What follows is a table of electron affinity, minimum direct gap and ionisation energy for 6 films with (100) faces, computed with PBE+D4 in CP2K. The crystal structures themselves had been relaxed beforehand with a different method, PBE.

| crystal | crystal structure | film | electron affinity (eV) | minimum direct gap (eV) | ionisation energy (eV) |
|---|---|---|---|---|---|
| CsRbGa2S4(100) | C2 | 7.1 Å | 1.732 | 2.8 | 4.5 |
| Ga5As2P3(100) | I-4m2 | 5.9 Å | 4.878 | 0.8 | 5.2 |
| In2SbAs(100) | Pmn2_1 | 6.8 Å | 4.248 | 0.4 | 4.7 |
| Ga2O3(100) | C2/m | 12.1 Å | 5.159 | 2.0 | 7.1 |
| Sr4As2O(100) | I4/mmm | 9.7 Å | 1.991 | 0.6 | 2.6 |
| NaAuO2(100) | C2/m | 11.9 Å | 4.699 | 1.3 | 5.6 |

Of the crystals in the table, Ga2O3(100) has the largest electron affinity (5.159 eV) and CsRbGa2S4(100) the smallest electron affinity (1.732 eV). The ionisation energy and the electron affinity mostly move together in this table, with a higher ionisation energy usually meaning a larger electron affinity. The tendency does not hold for CsRbGa2S4(100) and Sr4As2O(100). Although CsRbGa2S4(100) has a higher ionisation energy (4.5 eV against 2.6 eV), its electron affinity (1.732 eV) is smaller than that of Sr4As2O(100) (1.991 eV).